## Calculated mean nearest-neighbour distance and surface energy of films with (001) faces

The 9 films with (001) faces in the following table are characterised by their mean nearest-neighbour distance and surface energy, each value being the result of a calculation with PET-OMat-S in UPET.

```
crystal      crystal structure    film  mean nearest-neighbour distance (Å)  surface energy (J/m²)
ZrTe(001)                 Pnma  10.6 Å                                2.878                    0.9
TiSi2(001)                Fddd   4.3 Å                                2.475                    1.6
Fe(001)                    bcc   7.1 Å                                2.453                    2.7
Y(001)                     fcc  14.9 Å                                3.518                    0.8
Co(001)                    fcc   3.5 Å                                2.390                    2.6
FeSb2(001)                Pnnm   6.6 Å                                2.489                    0.9
La(001)                    fcc   7.7 Å                                3.586                    0.6
ZrTiO4(001)               P2_1  15.4 Å                                1.975                    2.1
CrP(001)                  Pnma   5.9 Å                                2.300                    2.0
```

A tendency can be seen between the two properties, in that a higher surface energy usually comes with a smaller mean nearest-neighbour distance. The tendency does not hold everywhere. Compared with ZrTiO4(001), Fe(001) has the higher surface energy (2.7 J/m² against 2.1 J/m²) but a mean nearest-neighbour distance that is larger, 2.453 Å against 1.975 Å. The surface energies range from 0.6 J/m² for La(001) up to 2.7 J/m² for Fe(001).